Crystals of space group R3 that contain hydrogen: calculated minimum direct gap and lattice parameter c

The table below lists the minimum direct gap and lattice parameter c of 7 crystals of space group R3 that contain hydrogen, which I calculated with r2SCAN in the unnamed code.

```
crystal	minimum direct gap (eV)	c (Å)
LiTa2HO6	4.19	14.13
LiNbSbHO6	3.63	14.09
LiNb2HO6	3.69	14.24
LiV2HO6	2.69	13.67
Sr2CaGa3Ge3H3	1.11	14.79
Sr2CaGa3Sn3H3	0.90	15.30
Sr2CaGa3Si3H3	1.30	14.77
```

Crystals with a larger lattice parameter c tend to have a smaller minimum direct gap, though not in every case. One exception is LiTa2HO6: its lattice parameter c is larger than that of LiV2HO6 (14.13 Å against 13.67 Å), yet its minimum direct gap is larger (4.19 eV against 2.69 eV).